# A table of crystals of space group Pm with their mean nearest-neighbour distance, band gap and maximum zone-centre phonon frequency without LO shift

The following table holds 6 crystals of space group Pm. For each of them the mean nearest-neighbour distance, band gap and maximum zone-centre phonon frequency without LO shift were calculated with LDA, and the program used was the unnamed code.

| crystal | mean nearest-neighbour distance (Å) | band gap (eV) | max. phonon at Γ, no LO shift (cm⁻¹) |
|---|---|---|---|
| ZrSiGe4Sn2 | 2.5124 | 0.000 | 345 |
| Nb2PtIrMo4 | 2.5372 | 0.000 | 308 |
| Hg4ICl7 | 2.5089 | 0.593 | 301 |
| CoNiPd2Ge4 | 2.3711 | 0.000 | 289 |
| Sr4ICl7 | 2.9234 | 4.040 | 232 |
| Pb4ICl7 | 2.8753 | 2.936 | 216 |

The maximum zone-centre phonon frequency without LO shift and the band gap tend to move in opposite directions: crystals with a higher maximum zone-centre phonon frequency without LO shift usually have a smaller band gap. Hg4ICl7 and CoNiPd2Ge4 go against the tendency. Although the maximum zone-centre phonon frequency without LO shift of Hg4ICl7 is higher (301 cm⁻¹ versus 289 cm⁻¹), its band gap is larger than that of CoNiPd2Ge4 (0.593 eV versus 0.000 eV). The mean band gap is 2.523 eV for the 3 crystals that contain chlorine and 0.000 eV for all the others.